**Crystals of the CdI2 type: longitudinal speed of sound, lattice parameter c and shear modulus**

The table covers 6 crystals of the CdI2 type. Its columns give the longitudinal speed of sound, lattice parameter c and shear modulus, as calculated with PET-OMat-S in UPET.

```json
[
  {"crystal": "LiAu2", "longitudinal speed of sound (km/s)": 2.9, "c (Å)": 6.8812, "shear modulus (GPa)": 17.29},
  {"crystal": "LiAg2", "longitudinal speed of sound (km/s)": 3.3, "c (Å)": 6.8569, "shear modulus (GPa)": 18.76},
  {"crystal": "LiCu2", "longitudinal speed of sound (km/s)": 4.5, "c (Å)": 6.3679, "shear modulus (GPa)": 28.27},
  {"crystal": "PdTe2", "longitudinal speed of sound (km/s)": 3.4, "c (Å)": 5.1826, "shear modulus (GPa)": 27.26},
  {"crystal": "NaGe2", "longitudinal speed of sound (km/s)": 3.5, "c (Å)": 5.0914, "shear modulus (GPa)": 12.12},
  {"crystal": "Ta2Ag", "longitudinal speed of sound (km/s)": 3.8, "c (Å)": 2.6589, "shear modulus (GPa)": 37.39}
]
```

The table shows a tendency. The larger the lattice parameter c, the lower the longitudinal speed of sound, in most cases. Compare LiCu2 and NaGe2. The lattice parameter c is 6.3679 Å for LiCu2 and 5.0914 Å for NaGe2. The longitudinal speed of sound is 4.5 km/s for LiCu2 and 3.5 km/s for NaGe2. So LiCu2 has the larger lattice parameter c but the higher longitudinal speed of sound. Only one element changes in the series LiCu2 4.5 km/s, LiAg2 3.3 km/s, LiAu2 2.9 km/s. Each step down the group lowers the longitudinal speed of sound. The lowest longitudinal speed of sound is found for LiAu2, with 2.9 km/s. The highest is found for LiCu2, with 4.5 km/s.